Table of Poisson's ratio, volume per atom, bulk modulus and Young's modulus for crystals of four elements

Calculations with r2SCAN in the unnamed plane-wave code gave the Poisson's ratio, volume per atom, bulk modulus and Young's modulus shown here for 10 crystals of four elements.

```
crystal     structure  Poisson's ratio  volume per atom (Å³)  bulk modulus (GPa)  Young's modulus (GPa)
V2WCN2           P3m1           0.2020                   9.2               357.9                    640
NbRuCN            R3m           0.3520                  10.7               264.3                    235
MnAlNiRh         Pmmm           0.2920                  12.9               178.7                    223
KLaSn2O6         Pmm2           0.2618                  13.4               167.9                    240
Sr3Cu2PbO6        P-1           0.2945                  14.6               107.4                    132
SrVNiAs2        I-4m2           0.3015                  19.8                70.0                     83
GaInAsP          Pmm2           0.2620                  24.2                70.0                    100
CdSnAsP            Cc           0.2940                  26.9                59.9                     74
Th4As3PTe4      I-42m           0.2912                  27.4                77.6                     97
GaInSbP           R3m           0.2600                  27.4                60.1                     87
```

The table shows a tendency for the volume per atom to be smaller in crystals whose bulk modulus is higher. The tendency does not hold in every case. Compare Th4As3PTe4 and SrVNiAs2: the former has the higher bulk modulus (77.6 GPa against 70.0 GPa), but its volume per atom is larger (27.4 Å³ against 19.8 Å³).